The table below lists the band gap, Drude plasma energy, mean nearest-neighbour distance and product of resistivity and mean free path of 6 crystals of space group Fm-3m, as calculated with PBE in VASP.

```
crystal,band gap (eV),Drude plasma energy (eV),mean nearest-neighbour distance (Å),resistivity × mean free path (×10⁻¹⁶ Ω m²)
K3W,0.00,1.7,3.74,19.377
YCd3,0.00,5.2,3.12,15.494
InMo3,0.00,4.6,2.80,10.646
Nb3Au,0.00,5.0,2.86,8.346
Cr3Mo,0.00,5.5,2.54,7.627
WMo3,0.00,7.4,2.74,7.395
```

When the crystals are compared in pairs, the one with the larger mean nearest-neighbour distance usually also has the larger product of resistivity and mean free path. Compare Nb3Au and InMo3: the mean nearest-neighbour distance is larger for Nb3Au (2.86 Å against 2.80 Å), whereas the product of resistivity and mean free path of Nb3Au is smaller (8.346 ×10⁻¹⁶ Ω m² against 10.646 ×10⁻¹⁶ Ω m²). This does not follow the tendency.

A tendency of PBE to give band gaps smaller than measured ones is to be expected.